This table summarizes calculated values of density of states near the Fermi level and work function for 13 films that contain niobium. Each value comes from LDA, as implemented in GPAW. Structural relaxation had been carried out beforehand with PBE, and these structures were used without change.

```
crystal           crystal structure                     film  DOS within 0.2 eV of the Fermi level (states/eV per atom)  work function (eV)
Nb2Se3(010)                  P2_1/m                    6.9 Å                                                        0.5               5.143
Ta2Nb2PN3(010)                    –   12 Å, P at the surface                                                        0.5               5.124
TiNbRe2(010)                      –   9 Å, Nb at the surface                                                        0.8               5.051
TaNbAsP(010)                   Imm2                    6.8 Å                                                        0.7               4.908
ScNbSi4(010)                   Amm2                    5.5 Å                                                        0.8               4.607
Ta2NbSi3Ge3(001)                 C2                   13.4 Å                                                        0.7               4.581
Nb2V3O10(001)                     –   7 Å, Nb at the surface                                                        0.5               4.527
Ta2NbC3(001)                   Immm                    9.5 Å                                                        0.4               4.375
NbC(001)                  rock salt                   13.4 Å                                                        0.3               4.070
NbN(10-10)                        –   8 Å, Nb at the surface                                                        0.5               3.922
TaNb3C2(10-10)                    –  11 Å, Ta at the surface                                                        0.8               3.902
Nb2C(10-10)                       –  11 Å, Nb at the surface                                                        0.7               3.558
Ti2NbN3(010)                   Immm                    8.6 Å                                                        0.5               3.341
```

The work function does not follow the density of states near the Fermi level in any recognizable way across these crystals. The 4 crystals that contain carbon have a mean work function of 3.976 eV, compared with 4.578 eV for the rest.